Point defects in crystals that contain nitrogen and their calculated maximum gap near the Fermi level and defect formation energy

Each row is one of 11 point defects in crystals that contain nitrogen, and the columns give the maximum gap near the Fermi level and defect formation energy. The numbers are calculated, using PBEsol as implemented in Quantum ESPRESSO 7.5.

| crystal | crystal structure | defect | max. gap near the Fermi level (eV) | defect formation energy (eV) |
|---|---|---|---|---|
| YSc3InN5 | Imm2 | Sc vacancy (site 3 of 3), cell of 29 atoms | 1.27 | 8.9 |
| Si3Ge3N8 | P-6 | Si-on-N antisite (next to 3 Si), cell of 28 atoms | 1.02 | 7.3 |
| BN | wurtzite | Li interstitial, +1.5% biaxial strain in the (0001) plane, cell of 37 atoms | 4.72 | 6.9 |
| ScInN2 | P-6m2 | In-on-Sc antisite, cell of 32 atoms | 0.25 | 3.9 |
| AlIn2N3 | Cmc2_1 | In-on-Al antisite, cell of 36 atoms | 0.76 | 3.3 |
| YScAl2N4 | P2/m | Al-on-Sc antisite, cell of 32 atoms | 0.83 | 2.0 |
| YScAlN3 | P3m1 | Al-on-Y antisite, cell of 24 atoms | 0.62 | 1.5 |
| AlGaIn6N8 | P3m1 | He interstitial, cell of 33 atoms | 0.46 | 1.1 |
| SiGe5N8 | I-4 | O interstitial, cell of 29 atoms | 1.81 | 0.9 |
| ScAlN2 | P4/mmm | Sc-on-Al antisite, cell of 32 atoms | 0.49 | -2.1 |
| Sc3In2N5 | R-3m | Sc-on-In antisite, cell of 30 atoms | 1.10 | -4.4 |

Sorting by defect formation energy tells you little about the maximum gap near the Fermi level. The two don't follow each other in any obvious way in this set. All defects here are neutral. Their energies assume that atoms are exchanged with the pure elements.